Here are the calculated densities of states near the Fermi level of 8 crystals that contain carbon. Method: revTPSS, run in VASP. Before the calculations, the structures were relaxed with PBEsol. Unlike the other columns, the mean atomic mass follows directly from the formula.

| crystal | mean atomic mass (u) | DOS within 0.2 eV of the Fermi level (states/eV per atom) |
|---|---|---|
| FeCS3 (R-3c) | 32.8 | 0.228 |
| Ti2NbCN2 (P3m1) | 38.1 | 0.373 |
| Zr4C3N (R-3m) | 51.9 | 0.168 |
| Zr3CN2 (Immm) | 52.3 | 0.281 |
| Ti4Ge3C (P-43m) | 52.7 | 0.793 |
| Zr3Ta2C5 (P-6m2) | 69.6 | 0.566 |
| ZrHfC2 (P4/mmm) | 73.4 | 0.143 |
| TaNbCN (R3m) | 75.0 | 0.291 |

The highest density of states near the Fermi level is found for Ti4Ge3C (0.793 states/eV per atom), the lowest density of states near the Fermi level for ZrHfC2 (0.143 states/eV per atom). Knowing the mean atomic mass of a crystal here does not tell much about its density of states near the Fermi level.